Below are the ionisation energy, electron affinity and band gap of 17 films that contain chlorine. Each value comes from a PBE0@PBE calculation carried out in GPAW 26.7.0. The geometries were taken from an earlier relaxation with PBE, a method different from the one used here.

```json
[
  {"crystal": "KClO4(001)", "crystal structure": "Pnma", "film": "11.2 Å", "ionisation energy (eV)": 9.1, "electron affinity (eV)": 0.93, "band gap (eV)": 8.186},
  {"crystal": "NaHClF(11-20)", "crystal structure": "R3m", "film": "8.1 Å", "ionisation energy (eV)": 8.7, "electron affinity (eV)": 1.66, "band gap (eV)": 7.053},
  {"crystal": "BaCl2(111)", "crystal structure": "fluorite", "film": "4.3 Å", "ionisation energy (eV)": 8.4, "electron affinity (eV)": 1.35, "band gap (eV)": 7.059},
  {"crystal": "Cs2PbCl6(111)", "crystal structure": "Fm-3m", "film": "12.5 Å", "ionisation energy (eV)": 8.4, "electron affinity (eV)": 4.99, "band gap (eV)": 3.409},
  {"crystal": "CsMgCl3(11-20)", "crystal structure": "–", "film": "7 Å, Cl at the surface", "ionisation energy (eV)": 8.2, "electron affinity (eV)": 1.45, "band gap (eV)": 6.745},
  {"crystal": "BaBrCl(100)", "crystal structure": "P4/nmm", "film": "9.9 Å", "ionisation energy (eV)": 8.0, "electron affinity (eV)": 1.43, "band gap (eV)": 6.597},
  {"crystal": "Sr2ClF3(11-20)", "crystal structure": "R3m", "film": "6.3 Å", "ionisation energy (eV)": 7.7, "electron affinity (eV)": 0.83, "band gap (eV)": 6.900},
  {"crystal": "NaCl(110)", "crystal structure": "rock salt", "film": "6.0 Å", "ionisation energy (eV)": 7.5, "electron affinity (eV)": 1.47, "band gap (eV)": 6.058},
  {"crystal": "YClO(100)", "crystal structure": "P4/nmm", "film": "9.8 Å", "ionisation energy (eV)": 7.5, "electron affinity (eV)": 1.03, "band gap (eV)": 6.467},
  {"crystal": "Sr3Ca2PbCl12(11-20)", "crystal structure": "–", "film": "8 Å, Ca at the surface", "ionisation energy (eV)": 7.5, "electron affinity (eV)": 1.45, "band gap (eV)": 6.045},
  {"crystal": "AgCl(001)", "crystal structure": "rock salt", "film": "5.6 Å", "ionisation energy (eV)": 7.4, "electron affinity (eV)": 3.75, "band gap (eV)": 3.631},
  {"crystal": "KCl(110)", "crystal structure": "–", "film": "11 Å, K at the surface", "ionisation energy (eV)": 7.2, "electron affinity (eV)": 0.91, "band gap (eV)": 6.304},
  {"crystal": "K3BrCl2(001)", "crystal structure": "Immm", "film": "13.8 Å", "ionisation energy (eV)": 7.1, "electron affinity (eV)": 0.90, "band gap (eV)": 6.181},
  {"crystal": "CsMgICl2(11-20)", "crystal structure": "–", "film": "7 Å, I at the surface", "ionisation energy (eV)": 7.1, "electron affinity (eV)": 1.92, "band gap (eV)": 5.150},
  {"crystal": "Rb2BrCl(110)", "crystal structure": "P4/mmm", "film": "11.6 Å", "ionisation energy (eV)": 6.7, "electron affinity (eV)": 0.94, "band gap (eV)": 5.771},
  {"crystal": "TlCl(001)", "crystal structure": "rock salt", "film": "9.8 Å", "ionisation energy (eV)": 6.7, "electron affinity (eV)": 2.15, "band gap (eV)": 4.510},
  {"crystal": "Tl3ICl2(11-20)", "crystal structure": "P-6m2", "film": "4.6 Å", "ionisation energy (eV)": 6.3, "electron affinity (eV)": 1.99, "band gap (eV)": 4.344}
]
```

Crystals with a larger band gap tend to have a higher ionisation energy as well. Not every pair fits, however. Compared with Cs2PbCl6(111), KCl(110) has the larger band gap, 6.304 eV against 3.409 eV, and still its ionisation energy of 7.2 eV is lower than the 8.4 eV of Cs2PbCl6(111). Among these crystals, Tl3ICl2(11-20) has the lowest ionisation energy, 6.3 eV, and KClO4(001) the highest, 9.1 eV.